For 10 films that contain arsenic, we calculated the electron affinity, band gap and ionisation energy with r2SCAN as implemented in the unnamed code. Before these calculations, the structures were relaxed with PBE, which is a different method.

```
crystal             crystal structure    film  electron affinity (eV)  band gap (eV)  ionisation energy (eV)
Ga2InSbAs2(11-20)                P3m1   4.3 Å                   3.745           1.57                     5.3
Al2Ga2SbAs3(11-20)                R3m   6.2 Å                   4.798           0.50                     5.3
GaInAs2(11-20)                    R3m   8.4 Å                   3.955           1.25                     5.2
In5AsN4(100)                     Imm2   7.3 Å                   4.554           0.65                     5.2
Ga2InAs3(010)                    Imm2  12.5 Å                   4.165           1.00                     5.2
AlIn2As2N(100)                   Imm2   3.8 Å                   4.135           0.99                     5.1
InAs(110)                 zinc blende  15.3 Å                   4.418           0.67                     5.1
CdAs(001)                        Pbca   8.2 Å                   3.799           0.93                     4.7
CuAsS(100)                       Pnma   5.7 Å                   4.248           0.34                     4.6
CaLiAs(10-10)                   P-62m   6.2 Å                   2.329           0.85                     3.2
```

The largest band gap in the table belongs to Ga2InSbAs2(11-20), at 1.57 eV, and the smallest band gap to CuAsS(100), at 0.34 eV. There is a tendency for the electron affinity to be smaller where the band gap is larger.

A departure from this pattern appears for GaInAs2(11-20) and CaLiAs(10-10). The band gap is larger for GaInAs2(11-20) (1.25 eV) than for CaLiAs(10-10) (0.85 eV), yet the electron affinity is larger for GaInAs2(11-20) (3.955 eV) than for CaLiAs(10-10) (2.329 eV). For the 6 crystals that contain indium, the mean band gap is 1.02 eV. The remaining crystals average 0.66 eV.